The table below lists the surface energy and mean nearest-neighbour distance of 8 films with (100) faces, all of which were calculated with PET-OMat-S in UPET.

| crystal | crystal structure | film | surface energy (J/m²) | mean nearest-neighbour distance (Å) |
|---|---|---|---|---|
| Fe2Co5(100) | C2/m | 12.2 Å | 2.360 | 2.4259 |
| FeNi3(100) | I4/mmm | 3.5 Å | 2.419 | 2.4130 |
| YIr2Si2(100) | I4/mmm | 8.0 Å | 1.981 | 2.5119 |
| Sc4AlN5(100) | C2/m | 9.0 Å | 3.044 | 2.0589 |
| HgPtPb4(100) | I422 | 7.6 Å | 0.312 | 2.8884 |
| MnAlGe(100) | P4/nmm | 3.9 Å | 1.294 | 2.5343 |
| In2Au(100) | P4/nmm | 7.1 Å | 0.340 | 2.8506 |
| TiNiSi(100) | Pnma | 9.2 Å | 2.502 | 2.3701 |

In this set, the two orders are exact mirror images: the crystal first by mean nearest-neighbour distance is last by surface energy, and so on down the whole table.